For 13 crystals that contain nitrogen, we calculated the minimum optical phonon frequency, elastic constant C13, elastic constant C44 and density with PET-OMat-S, using UPET, and collect the results here.

| crystal | structure | min. optical phonon at Γ (cm⁻¹) | C13 (GPa) | C44 (GPa) | density (g/cm³) |
|---|---|---|---|---|---|
| Cu3Ag3N2 | P-4m2 | 23.42 | 43.32 | 8.4 | 6.62 |
| MgGeN2 | P3m1 | 143.67 | 51.40 | 57.5 | 4.21 |
| Zr3N2 | R3m | 96.10 | 92.24 | 33.0 | 6.83 |
| B2PN | P-4m2 | 399.25 | 117.07 | 226.6 | 3.15 |
| YScIn2N4 | I-4m2 | 128.66 | 120.81 | 109.8 | 6.61 |
| ZrNbCN | P3m1 | 158.95 | 132.07 | 90.5 | 7.39 |
| ZrTi2Cr2N5 | R3m | 98.90 | 138.25 | 159.4 | 6.15 |
| TiNb2MoN4 | P3m1 | 121.17 | 168.69 | 202.0 | 7.61 |
| ZrWN2 | P6_3/mmc | 82.22 | 179.91 | 193.7 | 11.27 |
| CrMo3N4 | P-6m2 | 103.86 | 180.76 | 187.6 | 8.55 |
| TaMo2CN2 | P3m1 | 131.19 | 194.46 | 166.1 | 10.83 |
| HfWN2 | P-3m1 | 114.27 | 222.50 | 214.3 | 14.73 |
| TaW2N3 | P-62m | 142.64 | 241.58 | 127.8 | 15.43 |

Looking across the table, elastic constant C13 and density mostly move together, a higher elastic constant C13 usually meaning a higher density. Compare B2PN and Cu3Ag3N2: B2PN has the higher elastic constant C13, 117.07 GPa against 43.32 GPa, yet its density of 3.15 g/cm³ is lower than the 6.62 g/cm³ found for Cu3Ag3N2.